### Computed effective electron mass, effective hole mass and band gap of crystals that contain tellurium

The table below lists the effective electron mass, effective hole mass and band gap of 7 crystals that contain tellurium, calculated with PBEsol in PySCF. The geometries used here come from an earlier relaxation with PBE.

```
crystal     structure  electron mass (mₑ)  hole mass (mₑ)  band gap (eV)
Ge2PbTe3        P-3m1                 0.1            0.07          0.443
GeSn2Te2Se       P3m1                 0.4            0.17          0.368
Ge3SnTe2S2         Pm                 0.2            0.32          0.548
LaTeBr           Pnma                 0.5            0.50          0.589
La2Te2BrCl     P2_1/c                 0.5            0.55          0.632
La2Te2BrCl     Pmc2_1                 0.5            0.56          0.599
LaTeCl           Pnma                 0.4            0.62          0.705
```

Ge2PbTe3 shows the smallest effective hole mass (0.07 mₑ), and LaTeCl the largest (0.62 mₑ). Crystals with a larger effective hole mass tend to have a larger band gap as well, although the trend is not strict. This does not hold for GeSn2Te2Se and Ge2PbTe3. Although the effective hole mass of GeSn2Te2Se is larger (0.17 mₑ compared with 0.07 mₑ), its band gap is smaller (0.368 eV compared with 0.443 eV). For the 3 crystals that contain germanium, the effective hole mass averages 0.19 mₑ. The remaining crystals average 0.56 mₑ.